A comparison of minimum direct gaps for crystals that contain antimony

For this report, the minimum direct gaps of 13 crystals that contain antimony were calculated with LDA using PySCF 2.15.1, and the results are collected in the following table. All calculations were done on structures that had previously been relaxed with r2SCAN+D3(BJ). While the other values come from the calculations, the mean atomic mass is fixed by the formula of each crystal.

```json
[
  {"crystal": "SbAsI3Cl3", "structure": "P3", "mean atomic mass (u)": 85.5, "minimum direct gap (eV)": 2.564},
  {"crystal": "Sb2S3", "structure": "Pnma", "mean atomic mass (u)": 67.9, "minimum direct gap (eV)": 1.237},
  {"crystal": "AgSbP2Se6", "structure": "C2", "mean atomic mass (u)": 76.5, "minimum direct gap (eV)": 0.954},
  {"crystal": "Sb4Se3S3", "structure": "Pmc2_1", "mean atomic mass (u)": 82.0, "minimum direct gap (eV)": 0.912},
  {"crystal": "InSbSe3", "structure": "R3m", "mean atomic mass (u)": 94.7, "minimum direct gap (eV)": 0.643},
  {"crystal": "Sb2TeSeS", "structure": "R3m", "mean atomic mass (u)": 96.4, "minimum direct gap (eV)": 0.566},
  {"crystal": "Sb4Te2Se3S", "structure": "Cm", "mean atomic mass (u)": 101.1, "minimum direct gap (eV)": 0.529},
  {"crystal": "Sb2Te2Se", "structure": "R3m", "mean atomic mass (u)": 115.5, "minimum direct gap (eV)": 0.370},
  {"crystal": "Bi5SbTe5Se4", "structure": "P3m1", "mean atomic mass (u)": 141.4, "minimum direct gap (eV)": 0.300},
  {"crystal": "Bi4Sb2Te9", "structure": "C2/m", "mean atomic mass (u)": 148.5, "minimum direct gap (eV)": 0.298},
  {"crystal": "Bi2Sb2Te5Se", "structure": "R3m", "mean atomic mass (u)": 137.8, "minimum direct gap (eV)": 0.236},
  {"crystal": "BiSbTe3", "structure": "R3m", "mean atomic mass (u)": 142.7, "minimum direct gap (eV)": 0.203},
  {"crystal": "BiSbTe3", "structure": "C2/m", "mean atomic mass (u)": 142.7, "minimum direct gap (eV)": 0.187}
]
```

The two ends of the range of minimum direct gap are SbAsI3Cl3, with the largest minimum direct gap of 2.564 eV, and BiSbTe3 (C2/m), with the smallest minimum direct gap of 0.187 eV. Crystals with a higher mean atomic mass tend to have a smaller minimum direct gap, although this is a general tendency and not a strict rule.

When SbAsI3Cl3 and AgSbP2Se6 are compared, the tendency is reversed: SbAsI3Cl3 has the higher mean atomic mass, 85.5 u against 76.5 u, yet its minimum direct gap is larger, 2.564 eV against 0.954 eV. A mean minimum direct gap of 0.336 eV is found for the 8 crystals that contain tellurium, against 1.262 eV for all the others.